Band gaps across crystals that contain oxygen

For 8 crystals that contain oxygen I calculated the band gaps with PBE+SOC, using SIESTA, and collected the results in the table below. Before these calculations, the structures had been relaxed with a different method, PBEsol. The mean atomic mass column needs no calculation at all, since the formula fixes it.

| crystal | structure | mean atomic mass (u) | band gap (eV) |
|---|---|---|---|
| Bi2SeO2 | I4/mmm | 105.79 | 0.29 |
| Zn2SiSnO6 | R3 | 37.35 | 2.46 |
| AlTlO2 | Fd-3m | 65.84 | 1.74 |
| Si2GeO6 | C2 | 24.98 | 4.72 |
| Na2O | antifluorite | 20.66 | 1.98 |
| Zr2SiGeO8 | P3 | 34.26 | 4.89 |
| NaInO2 | R-3m | 42.45 | 0.92 |
| ZrNbPb2O6 | P4/mmm | 69.45 | 0.00 |

Of all the entries, ZrNbPb2O6 has the smallest band gap (0.00 eV), while Zr2SiGeO8 has the largest (4.89 eV). There is a general tendency for the band gap to be smaller when the mean atomic mass is higher, but it is a tendency, not a strict rule. For Zr2SiGeO8 and Na2O, the mean atomic mass is 34.26 u and 20.66 u, and the band gap is 4.89 eV and 1.98 eV. Here the crystal with the higher mean atomic mass has the larger band gap, against the tendency. The mean band gap is 4.02 eV for the 3 crystals that contain silicon and 0.99 eV for all the others. These numbers do not show which of the crystals can be made. Some of them have so far only been described on paper.